We calculate volume per atom and lattice parameter c for 8 crystals of space group I4/mmm that contain arsenic with rSCAN, running VASP 6.6.1, and list the results below. We take the mean atomic mass from the formula, not from the calculations.

| crystal | mean atomic mass (u) | volume per atom (Å³) | c (Å) |
|---|---|---|---|
| CaPd2As2 | 81 | 18.9 | 10.2364 |
| BaNi2As2 | 81 | 20.0 | 11.9469 |
| BaZn2As2 | 84 | 23.0 | 13.6300 |
| SrPd2As2 | 90 | 19.9 | 10.3107 |
| BaRu2As2 | 98 | 21.5 | 12.3892 |
| BaRh2As2 | 99 | 21.4 | 13.0369 |
| BaPd2As2 | 100 | 21.4 | 10.5881 |
| LaPd2As2 | 100 | 19.5 | 10.4528 |

We see a general tendency for a larger volume per atom to go with a larger lattice parameter c. SrPd2As2 and LaPd2As2 do not fit the tendency. With the larger volume per atom (19.9 Å³ against 19.5 Å³), SrPd2As2 still has the smaller lattice parameter c (10.3107 Å against 10.4528 Å). For the volume per atom, BaZn2As2 leads the table with 23.0 Å³, and CaPd2As2 comes last with 18.9 Å³. Replacing one element by the next heavier member of its group raises the volume per atom each time: CaPd2As2 18.9 Å³, SrPd2As2 19.9 Å³, BaPd2As2 21.4 Å³.